**Minimum optical phonon frequency, volume per atom and lattice parameter c across crystals of the WC type**

We calculate the minimum optical phonon frequency, volume per atom and lattice parameter c of 9 crystals of the WC type with SevenNet-l3i5 in SevenNet 0.13.0 and collect the values in the table below.

| crystal | min. optical phonon at Γ (cm⁻¹) | volume per atom (Å³) | c (Å) |
|---|---|---|---|
| LiRh | 131.0 | 13.58 | 4.3779 |
| MoC | 455.9 | 10.49 | 2.8319 |
| WN | 216.5 | 10.39 | 2.9088 |
| TaN | 388.1 | 10.96 | 2.9010 |
| CrN | 349.4 | 8.09 | 2.5971 |
| NbC | 402.6 | 11.75 | 2.9099 |
| ZrHf | 64.4 | 23.02 | 5.1173 |
| VN | 457.4 | 8.63 | 2.6488 |
| FeCo | 134.2 | 11.04 | 4.1316 |

ZrHf shows the lowest minimum optical phonon frequency, 64.4 cm⁻¹, and VN the highest, 457.4 cm⁻¹. Crystals with a higher minimum optical phonon frequency mostly have a smaller lattice parameter c. Compare MoC with CrN: MoC has the higher minimum optical phonon frequency (455.9 cm⁻¹ versus 349.4 cm⁻¹) but the larger lattice parameter c (2.8319 Å versus 2.5971 Å).